8 point defects in crystals that contain nitrogen are listed below with their gap between filled and empty levels and maximum atomic spin moment. All values were calculated with LDA in VASP 6.6.1. All structures had been relaxed with PBEsol prior to the calculations.

```
crystal,crystal structure,defect,gap between filled and empty levels (eV),max. spin moment of an atom (μB)
Ge5SnN8,Pm,"Ge vacancy (site 1 of 5), cell of 27 atoms",0.00,0.6
GaN,wurtzite,"N interstitial, cell of 37 atoms",0.00,0.4
Si3N4,P6_3/m,"C-doped, cell of 42 atoms",0.42,0.3
SiGeN2O,P2_1,8.33% S,0.19,0.3
Li3N,P6/mmm,"Li vacancy (6-fold site), cell of 31 atoms",0.00,0.2
AlBN2,P3m1,"N vacancy (next to 1 B), cell of 35 atoms",0.28,0.2
AgBC4N4,P-43m,"As-doped, cell of 40 atoms",0.13,0.2
Si3Ge3N8,P3,"N vacancy (site 3 of 8), cell of 27 atoms",0.00,0.1
```

The gap between filled and empty levels and the maximum atomic spin moment show no consistent connection here.